Overview of band gaps in crystals of 5 elements

For 11 crystals of 5 elements, the band gaps were calculated with revPBE using FLEUR, and the results are given below. These calculations start from structures relaxed with another method, PBEsol. Values of mean atomic mass follow from each formula and are not outputs of the calculations.

| crystal | structure | band gap (eV) | mean atomic mass (u) |
|---|---|---|---|
| ZrHfTi2Si4Ge4 | C2 | 0.000 | 64.0 |
| BaSrZrSnO6 | F-43m | 4.430 | 53.1 |
| Hf3WMo2C3N3 | P31m | 0.000 | 82.4 |
| Ga2In2SbAsP2 | P3m1 | 0.000 | 78.5 |
| CaLuScTe2Se2 | P2/m | 0.563 | 96.2 |
| Al3In3SbAs3P2 | P31m | 0.888 | 69.5 |
| CoNiPd2Si2Sn2 | Pm | 0.000 | 78.0 |
| CaYScTe2Se2 | P2/m | 0.603 | 83.9 |
| BaSrZrPbO6 | F-43m | 2.574 | 61.9 |
| CaScBiTe2Se2 | P2/m | 0.624 | 101.0 |
| CoNiPd2Si2Ge2 | Pm | 0.000 | 66.5 |

For the 3 crystals that contain zirconium, the mean band gap comes to 2.335 eV. The remaining crystals average 0.335 eV. In this table, band gap and mean atomic mass show no clear relation. Band gaps from revPBE are usually lower than the measured ones.